This table contains effective electron mass, refractive index, effective hole mass and minimum optical phonon frequency of 8 crystals of two elements, computed at the PBEsol level with VASP.

```
crystal,structure,electron mass (mₑ),long-wavelength refractive index,hole mass (mₑ),min. optical phonon at Γ (cm⁻¹)
GeC,wurtzite,0.332,2.8,0.46,149.3
ZrO2,Pbcn,0.956,2.3,2.75,89.8
Y2O3,P-3m1,0.777,2.1,0.87,140.1
Li2Se,antifluorite,0.368,2.1,0.56,288.0
Na2Se,antifluorite,0.226,2.0,0.73,158.5
CsO,Immm,0.558,1.8,1.51,69.7
RbN3,P4/mmm,0.618,1.6,2.08,99.0
ZnF2,P6_222,0.596,1.3,2.00,-41.6
```

In general, the effective hole mass is larger where the effective electron mass is larger. Not all crystals follow this pattern. For Y2O3, the effective electron mass is 0.777 mₑ and thus larger than the 0.596 mₑ of ZnF2, while the effective hole mass of Y2O3 (0.87 mₑ) is smaller than that of ZnF2 (2.00 mₑ).

Among the listed crystals, 3 contain oxygen. Their mean effective electron mass is 0.764 mₑ, compared with 0.428 mₑ for the rest. The largest effective electron mass in the table is found for ZrO2 (0.956 mₑ), the smallest for Na2Se (0.226 mₑ). A negative value in the table below is to be read as an imaginary phonon frequency. Any such value shows that the structure, as given, is not stable.